**Values of net spin moment per atom and volume per atom calculated for crystals of three elements**

The 13 crystals of three elements in the table were treated with PBE in VASP, and their net spin moment per atom and volume per atom are given as calculated. Unlike the other columns, the mean atomic mass comes from the formula, not from the calculations.

| crystal | structure | mean atomic mass (u) | net moment per atom (μB) | volume per atom (Å³) |
|---|---|---|---|---|
| Fe5NiPt2 | Cmmm | 91.01 | 1.880 | 12.9 |
| LaMnSn2 | Cmcm | 107.82 | 0.757 | 25.4 |
| NbCr2C3 | P-3m1 | 38.82 | 0.471 | 9.6 |
| PrH3O3 | P6_3/m | 27.42 | 0.286 | 9.9 |
| FeCoB2 | Pmn2_1 | 34.10 | 0.279 | 7.9 |
| Co6WMo | P-6m2 | 79.17 | 0.229 | 11.5 |
| CrNiAs8 | P-31c | 71.01 | 0.176 | 18.3 |
| Mn2W3C | R32 | 112.23 | 0.165 | 12.9 |
| LaNi2Pt3 | Cmmm | 140.26 | 0.122 | 17.2 |
| Ta4Co9Rh3 | P-6m2 | 97.68 | 0.000 | 12.8 |
| NbCoB2 | Pnma | 43.36 | 0.000 | 9.7 |
| YV4Si2 | P4_2/mnm | 49.83 | 0.000 | 15.9 |
| La3MnNi3 | Cmcm | 92.54 | 0.000 | 21.2 |

The mean atomic mass is 91.01 u for Fe5NiPt2 and 92.54 u for La3MnNi3, nearly equal, whereas the net spin moment per atom is clearly different at 1.880 μB and 0.000 μB respectively. No consistent trend links the net spin moment per atom to the mean atomic mass here. Volumes from PBE tend to be slightly larger than measured ones, so the densities come out slightly too low.